Calculated net spin moment per atom and density of states near the Fermi level for single layers

Calculations with revPBE in GPAW gave the net spin moment per atom and density of states near the Fermi level of 12 single layers shown in the table. All structures had been relaxed beforehand using PBE.

```
crystal       net moment per atom (μB)  DOS within 0.2 eV of the Fermi level (states/eV per atom)
CoCuTeSe                          0.61                                                        0.9
CoNiTeSe                          0.47                                                        0.9
V2SbPSe6                          0.40                                                        0.8
Fe2SbPSe6                         0.20                                                        0.8
VSnSe3S                           0.13                                                        0.5
Hf2VS6                            0.11                                                        0.5
VSn2S6                            0.11                                                        0.4
V2WS6                             0.10                                                        0.5
V3GeSe8                           0.07                                                        0.6
VMo2S6                            0.03                                                        0.3
VWSe2S2                           0.02                                                        0.4
Ti2ReSn2Se10                      0.00                                                        0.5
```

Net spin moment per atom: maximum 0.61 μB for CoCuTeSe, minimum 0.00 μB for Ti2ReSn2Se10. Net spin moment per atom and density of states near the Fermi level tend to rise together across the table.

VSn2S6 departs from the tendency relative to Ti2ReSn2Se10: net spin moment per atom 0.11 μB against 0.00 μB, density of states near the Fermi level 0.4 states/eV per atom against 0.5 states/eV per atom. Its density of states near the Fermi level is thus lower although its net spin moment per atom is larger. A further exception is VSnSe3S, which has the larger net spin moment per atom (0.13 μB against 0.07 μB for V3GeSe8), yet its density of states near the Fermi level is lower than that of V3GeSe8 (0.5 states/eV per atom against 0.6 states/eV per atom). For the 6 entries that contain sulfur, the mean net spin moment per atom is 0.08 μB. It is 0.29 μB for all other entries.